The table below lists the effective electron mass and band gap of 12 crystals that contain potassium, all calculated with PBEsol in VASP.

| crystal | structure | electron mass (mₑ) | band gap (eV) |
|---|---|---|---|
| K2ClF | P4/mmm | 0.50 | 5.1 |
| K3Cr2CuO8 | P-3m1 | 2.24 | 1.2 |
| K2NbSbO6 | P4/mmm | 0.23 | 0.6 |
| KAgO2 | Cmcm | 1.06 | 1.0 |
| K6ZnS4 | P6_3mc | 0.35 | 2.0 |
| KClO4 | I4_1/a | 0.60 | 5.5 |
| K2Li2I2O | I4/mmm | 0.34 | 2.8 |
| K5Ba2Sb3 | I4/mmm | 0.17 | 0.6 |
| RbKPtCl6 | F-43m | 0.66 | 1.7 |
| KMgF3 | cubic perovskite | 0.51 | 7.1 |
| KLiSe2 | P6_3/mmc | 0.52 | 0.7 |
| Cs3KBr4 | Pm-3m | 0.38 | 4.2 |

If you sort the crystals by effective electron mass, the band gap jumps around without any clear trend. With an effective electron mass of 0.51 mₑ, KMgF3 is very close to KLiSe2 at 0.52 mₑ. Even so, the band gap of KMgF3 is 7.1 eV, clearly apart from the 0.7 eV of KLiSe2. The effective electron mass is largest for K3Cr2CuO8 (2.24 mₑ) and smallest for K5Ba2Sb3 (0.17 mₑ).